Films that contain indium compared by ionisation energy, band gap, surface energy and electron affinity

This table covers 15 films that contain indium. Its columns give the ionisation energy, band gap, surface energy and electron affinity, computed with PBE using GPAW.

```
crystal	crystal structure	film	ionisation energy (eV)	band gap (eV)	surface energy (J/m²)	electron affinity (eV)
InN(11-20)	wurtzite	5.4 Å	5.20	0.4	1.3	4.82
InCuO2(11-20)	R-3m	5.0 Å	4.69	0.3	0.9	4.34
InMo3Te3(0001)	P6_3/m	9.2 Å	4.49	0.2	0.8	4.31
Al2InAs3(11-20)	P3m1	6.2 Å	5.23	0.5	0.6	4.77
InBiO3(100)	Pnma	6.1 Å	5.65	1.9	0.6	3.77
GaInP2(11-20)	P3m1	8.1 Å	5.38	1.7	0.6	3.64
AlIn4As5(010)	Cm	8.6 Å	5.00	1.0	0.5	4.04
AlIn2AsP2(11-20)	P3m1	4.2 Å	5.53	1.9	0.4	3.58
AlGaInSb3(11-20)	P3m1	6.7 Å	4.73	0.2	0.4	4.51
In3Sb2P(100)	I-4m2	6.8 Å	4.61	0.2	0.4	4.40
GaInSb2(11-20)	R3m	11.4 Å	4.54	0.5	0.4	4.07
InCuSe2(110)	I-42d	6.2 Å	5.17	0.8	0.3	4.35
In2S3(10-11)	R-3c	11.0 Å	6.32	0.9	0.3	5.44
InTe(101)	I4/mcm	11.0 Å	4.65	0.5	0.3	4.18
LiInTe2(110)	I-42d	4.6 Å	5.57	1.7	0.2	3.88
```

Take the 3 crystals that contain antimony as one group. Their band gap averages 0.3 eV. Everything else averages 1.0 eV. Now compare the band gap with the ionisation energy. Crystals whose band gap is larger mostly have a higher ionisation energy too. This is a tendency, not a strict rule. Not every pair follows this. For GaInSb2(11-20), the band gap is 0.5 eV, above the 0.2 eV of AlGaInSb3(11-20). But the ionisation energy of GaInSb2(11-20) is 4.54 eV, which is lower than the 4.73 eV of AlGaInSb3(11-20). Here is another exception. AlIn4As5(010) has the larger band gap, 1.0 eV against 0.5 eV for Al2InAs3(11-20). Still, its ionisation energy is lower: 5.00 eV against 5.23 eV.